Listed below are 12 films that contain indium together with their surface energy and band gap. These quantities were computed at the PBEsol level, and GPAW was used for all calculations.

| crystal | crystal structure | film | surface energy (J/m²) | band gap (eV) |
|---|---|---|---|---|
| ZnInAgTe3(010) | Cm | 4.5 Å | 0.259 | 1.39 |
| AlInP2(100) | P-4m2 | 18.0 Å | 0.823 | 0.96 |
| AlInAsP(010) | Pm | 18.4 Å | 0.701 | 0.91 |
| InAu3O2(0001) | R-3m | 13.5 Å | 0.152 | 0.00 |
| InCu3O2(0001) | R-3m | 16.2 Å | 0.299 | 0.00 |
| InBi(10-10) | NiAs type | 14.4 Å | 0.282 | 0.00 |
| InCd(110) | P4/nmm | 6.7 Å | 0.562 | 0.00 |
| InSn(010) | C2/m | 5.1 Å | 0.482 | 0.00 |
| Mg5In(10-10) | P-62m | 4.8 Å | 0.813 | 0.00 |
| Sc4InN5(100) | C2/m | 4.6 Å | 3.395 | 0.00 |
| InAu2Sb(100) | Pmmn | 6.5 Å | 0.763 | 0.00 |
| LiInCuAu(110) | F-43m | 8.8 Å | 0.902 | 0.00 |

No clear relation between the band gap and the surface energy is apparent in this table. The highest surface energy in the table is found for Sc4InN5(100) (3.395 J/m²), and the lowest for InAu3O2(0001) (0.152 J/m²).